# Table of Debye temperature, Poisson's ratio, bulk modulus and volume per atom for crystals of three elements

This table holds the Debye temperature, Poisson's ratio, bulk modulus and volume per atom that I calculated for 11 crystals of three elements. The calculations were done with PET-OMat-S in UPET.

```
crystal,elastic Debye temperature (K),Poisson's ratio,bulk modulus (GPa),volume per atom (Å³)
CsBaI3 (cubic perovskite),84.79,0.35,10.8,62.638
HgCdTe2 (P3m1),143.11,0.32,31.4,36.688
YAuS2 (P3m1),159.91,0.39,49.6,24.662
Ni3Ag2Sn2 (C2/m),191.80,0.40,86.4,17.501
HfSnS4 (Pc),306.03,0.30,79.5,20.691
Ni2Ir3Si10 (I4/mmm),312.22,0.39,164.4,14.685
Hf2Ni3S2 (R-3m),314.59,0.33,135.6,14.740
Al2SbP (Pmm2),360.98,0.26,61.2,25.100
FeNi6Sb (P4/mmm),414.08,0.32,176.7,11.982
AlGa4P5 (I-4),439.88,0.23,76.3,20.873
Al2NiCu (Imm2),510.32,0.24,119.2,12.986
```

I find the highest Poisson's ratio for Ni3Ag2Sn2 (0.40) and the lowest for AlGa4P5 (0.23). Sorting by Debye temperature shows a tendency: the crystals with a higher Debye temperature mostly have a lower Poisson's ratio. This does not hold for Ni2Ir3Si10 and HgCdTe2. Although Ni2Ir3Si10 has the higher Debye temperature (312.22 K against 143.11 K), its Poisson's ratio of 0.39 is higher than that of HgCdTe2, 0.32.